### Crystals of space group Cm that contain germanium: band gap and mean nearest-neighbour distance

Calculated band gap and mean nearest-neighbour distance are given for 7 crystals of space group Cm that contain germanium. The calculations used revTPSS and were run in VASP. The column of mean atomic mass is included for reference and is determined by composition alone.

| crystal | mean atomic mass (u) | band gap (eV) | mean nearest-neighbour distance (Å) |
|---|---|---|---|
| Sc2HfGeO7 | 41.18 | 4.5 | 1.8991 |
| SiGe | 50.36 | 0.4 | 2.3895 |
| Ti8Si5Ge3 | 46.33 | 0.0 | 2.5120 |
| Si2Ge3Sn5 | 86.76 | 0.0 | 2.5265 |
| SiGe4Sn5 | 91.22 | 0.0 | 2.5524 |
| Ge3Sn5Pb2 | 122.58 | 0.0 | 2.6468 |
| Ge4SnTe4Se | 99.86 | 0.4 | 2.8021 |

In general, the mean nearest-neighbour distance is larger where the mean atomic mass is higher. The relation is a tendency, not a rule. A counterexample is SiGe against Ti8Si5Ge3: its mean atomic mass is higher (50.36 u against 46.33 u), but its mean nearest-neighbour distance of 2.3895 Å is smaller than the 2.5120 Å of Ti8Si5Ge3. Ge4SnTe4Se has the largest mean nearest-neighbour distance in this set (2.8021 Å). The smallest value is that of Sc2HfGeO7 (1.8991 Å).